The table below lists the density, maximum zone-centre phonon frequency without LO shift and volume per atom of 8 crystals that contain nickel, all calculated at the PET-MAD-S 1.6 level with UPET 0.3.1.

```
crystal	structure	density (g/cm³)	max. phonon at Γ, no LO shift (cm⁻¹)	volume per atom (Å³)
BeNi	CsCl type	6.5	495.7	8.6
ZnGa2Ni	P-3m1	6.7	296.6	16.3
NiSb2	Pnnm	7.9	237.6	21.2
CoNiSi4	P4/mmm	5.0	401.6	12.6
ScNi2	cubic Laves	6.7	330.6	13.4
CoNiAs2	P-3m1	8.1	309.1	13.7
TiNiSi	half-Heusler	5.3	358.6	14.1
HfTiNi2Sn2	Pmn2_1	9.0	261.4	17.9
```

- On the whole, crystals with a higher maximum zone-centre phonon frequency without LO shift have a lower density, though the tendency is not without exceptions.
- Compare BeNi with CoNiSi4. With 495.7 cm⁻¹ against 401.6 cm⁻¹, BeNi has a higher maximum zone-centre phonon frequency without LO shift, yet its density of 6.5 g/cm³ is higher than the 5.0 g/cm³ of CoNiSi4.
- Of the crystals in the table, HfTiNi2Sn2 has the highest density, at 9.0 g/cm³, and CoNiSi4 the lowest, at 5.0 g/cm³.